Below are the density of states near the Fermi level, formation energy and lattice parameter a of 10 crystals of space group Pmc2_1 that contain germanium. All values come from calculations with r2SCAN in the unnamed plane-wave code. Some of these crystals exist only on paper, and calculations like these do not tell whether all of them can be made.

\begin{tabular}{lrrr}
\hline
crystal & DOS within 0.2 eV of the Fermi level (states/eV per atom) & formation energy (eV/atom) & a (Å) \\
\hline
CoNiSiGe & 0.30 & -0.2943 & 3.3057 \\
CoNiGe2 & 0.27 & -0.1873 & 3.3974 \\
Ni2SiGe & 0.28 & -0.3496 & 3.4176 \\
NiPdSiGe & 0.25 & -0.3940 & 3.4428 \\
NiIrGe2 & 0.29 & -0.3089 & 3.5240 \\
Pd2SiGe & 0.24 & -0.4545 & 3.5268 \\
NiPtGe2 & 0.29 & -0.3668 & 3.5702 \\
PdPtSiGe & 0.23 & -0.5220 & 3.5897 \\
Pt2SiGe & 0.22 & -0.5654 & 3.6608 \\
Th2SiGe & 0.46 & -0.7582 & 4.2745 \\
\hline
\end{tabular}

Taken over the whole table, a lower formation energy is mostly found together with a larger lattice parameter a. Compare CoNiGe2 and CoNiSiGe. Although the lattice parameter a of CoNiGe2 is larger (3.3974 Å against 3.3057 Å), its formation energy (-0.1873 eV/atom) is higher than the -0.2943 eV/atom of CoNiSiGe. Of the entries, 6 contain nickel, and their mean lattice parameter a is 3.4430 Å, compared with 3.7630 Å for the remaining crystals.